For a first look at crystals of three elements, the table shows the density, volume per atom and net spin moment per atom of 10 of them, as calculated with HSE06 in the unnamed plane-wave code. The mean atomic mass only depends on which atoms are in the formula, so it is not part of the calculated results.

\begin{tabular}{lrrrrr}
\hline
crystal & structure & density (g/cm³) & volume per atom (Å³) & mean atomic mass (u) & net moment per atom (μB) \\
\hline
Fe2IrSn & F-43m & 11.87 & 14.78 & 105.7 & 1.6 \\
GdGaO3 & C2/m & 7.08 & 12.90 & 55.0 & 1.4 \\
BaCoF6 & R-3m & 4.50 & 14.29 & 38.8 & 0.6 \\
VPbO2 & R-3m & 8.36 & 14.41 & 72.5 & 0.5 \\
Sr3Ru2O7 & I4/mmm & 6.16 & 12.95 & 48.1 & 0.3 \\
TiAlAg2 & P4/mmm & 7.18 & 16.81 & 72.6 & 0.3 \\
NiCuO2 & R-3m & 6.05 & 10.59 & 38.6 & 0.2 \\
V2CuO6 & P-1 & 3.67 & 13.15 & 29.0 & 0.1 \\
Ir3WO8 & Immm & 11.38 & 10.80 & 74.0 & 0.1 \\
Lu2NiO4 & I4/mmm & 9.70 & 11.56 & 67.5 & 0.0 \\
\hline
\end{tabular}

The highest density belongs to Fe2IrSn (11.87 g/cm³), and the lowest to V2CuO6 (3.67 g/cm³). Crystals with a higher density mostly have a higher mean atomic mass as well. Here is one case that does not fit: the density is 9.70 g/cm³ for Lu2NiO4 and 7.18 g/cm³ for TiAlAg2, while the mean atomic mass is 67.5 u for Lu2NiO4 and 72.6 u for TiAlAg2, so Lu2NiO4 has the lower mean atomic mass of the two. TiAlAg2 has the heavier atoms but also the larger volume per atom, 16.81 Å³ compared with 11.56 Å³ for Lu2NiO4. The extra room explains why TiAlAg2 ends up the less dense of the two.